Values of minimum direct gaps in crystals that contain silicon

Below are calculated minimum direct gaps for 8 crystals that contain silicon. The values come from LDA calculations run in SIESTA 5.4.2. Before these calculations, all structures were relaxed with PBEsol. Unlike the other columns, the mean atomic mass does not come from the calculations but from the formula.

| crystal | mean atomic mass (u) | minimum direct gap (eV) |
|---|---|---|
| SiO2 (Cc) | 20.0 | 5.8 |
| Si2GeO6 (C222) | 25.0 | 4.3 |
| Si2GeN4 (Pm) | 26.4 | 3.9 |
| Si3Ge3N8 (C2) | 29.6 | 3.1 |
| ZnSiN2 (R-3m) | 30.4 | 2.9 |
| Si3Ge (Cm) | 39.2 | 0.6 |
| SiSn (Amm2) | 73.4 | 0.3 |
| SiGe (P6_3mc) | 50.4 | 0.2 |

Across the table, the minimum direct gap largely falls as the mean atomic mass rises. SiSn has a higher mean atomic mass than SiGe, 73.4 u against 50.4 u, but a larger minimum direct gap, 0.3 eV against 0.2 eV. This runs against the trend. The largest minimum direct gap belongs to SiO2 and the smallest minimum direct gap to SiGe.